**Worked example: formation energy, mean nearest-neighbour distance and band gap of crystals that contain lead**

The table below lists the formation energy, mean nearest-neighbour distance and band gap of 10 crystals that contain lead, all calculated with HSE06 in VASP.

| crystal | formation energy (eV/atom) | mean nearest-neighbour distance (Å) | band gap (eV) |
|---|---|---|---|
| Sr2PbO4 (I4/mmm) | −2.01 | 2.19 | 2.6 |
| Ca2PbO4 (I4/mmm) | −1.94 | 2.11 | 2.8 |
| CaSn2PbO6 (P4/mmm) | −1.78 | 2.19 | 3.4 |
| CaPb2O5 (C2/c) | −1.32 | 2.09 | 1.7 |
| MgZnPbSe3 (P3m1) | −0.84 | 2.60 | 1.8 |
| Ca2Pb2BiSbS (I4mm) | −0.70 | 2.85 | 1.0 |
| ZnBePbSe3 (P3m1) | −0.61 | 2.43 | 0.9 |
| Pb8Te3SeS4 (Pm) | −0.51 | 3.03 | 0.8 |
| Sn2PbS3 (P-3m1) | −0.40 | 2.92 | 0.0 |
| Hg3PbTe4 (P-43m) | −0.23 | 2.90 | 0.4 |

The largest mean nearest-neighbour distance in the table is that of Pb8Te3SeS4, at 3.03 Å. At the other end stands CaPb2O5, with 2.09 Å. If we order the crystals by mean nearest-neighbour distance, the formation energy mostly increases along the list as well. Check Sr2PbO4 and CaPb2O5 for yourself. Sr2PbO4 has the larger mean nearest-neighbour distance (2.19 Å, against 2.09 Å for CaPb2O5), yet its formation energy (−2.01 eV/atom) is lower than that of CaPb2O5 (−1.32 eV/atom). We see the same departure from the trend for Pb8Te3SeS4 and Hg3PbTe4. Although Pb8Te3SeS4 has a larger mean nearest-neighbour distance than Hg3PbTe4 (3.03 Å versus 2.90 Å), its formation energy (−0.51 eV/atom) is lower than that of Hg3PbTe4 (−0.23 eV/atom).